# Calculated electron affinity and ionisation energy for films with (10-10) faces that contain oxygen

We use VASP with PBEsol to calculate the electron affinity and ionisation energy of 17 films with (10-10) faces that contain oxygen. The table shows the results.

```
crystal,crystal structure,film,electron affinity (eV),ionisation energy (eV)
AlAgO2(10-10),P6_3/mmc,10.0 Å,4.099,5.286
Al2GaInO6(10-10),P-3m1,11.0 Å,4.315,5.951
ScAl2GaO6(10-10),P-3m1,5.4 Å,4.213,6.444
Mg2ZnO3(10-10),P-3m1,5.2 Å,4.297,5.580
GaInO3(10-10),P6_3/mmc,11.5 Å,4.998,6.022
Zn3S2O(10-10),–,"10 Å, O at the surface",3.993,5.666
Zn2TeO(10-10),–,"7 Å, O at the surface",4.348,5.413
ScAl2InO6(10-10),P-3m1,8.4 Å,3.910,5.898
CaMg3Zn2O6(10-10),–,"10 Å, Ca at the surface",2.245,2.856
LaScO3(10-10),P6_3/mmc,9.7 Å,2.388,5.356
SnO2(10-10),P3_121,10.6 Å,6.395,7.653
MgZnO2(10-10),R-3m,5.2 Å,3.409,4.069
Mg3ZnO4(10-10),–,"12 Å, Zn at the surface",3.699,5.836
LiGaPb2O6(10-10),P-31m,4.7 Å,5.713,5.942
CdO(10-10),wurtzite,6.3 Å,5.329,5.952
LaYO3(10-10),R32,6.9 Å,1.614,4.434
Mg2Zn3CdO6(10-10),P31m,5.0 Å,3.959,5.807
```

As a rule, the table shows a larger electron affinity for crystals whose ionisation energy is higher. ScAl2InO6(10-10) does not follow this trend. Its ionisation energy is higher than that of Zn2TeO(10-10) (5.898 eV against 5.413 eV), but its electron affinity is smaller (3.910 eV against 4.348 eV). With an ionisation energy of 5.836 eV for Mg3ZnO4(10-10) and 5.942 eV for LiGaPb2O6(10-10), the two crystals are almost equal in this respect, yet the electron affinity is 3.699 eV for Mg3ZnO4(10-10) and 5.713 eV for LiGaPb2O6(10-10).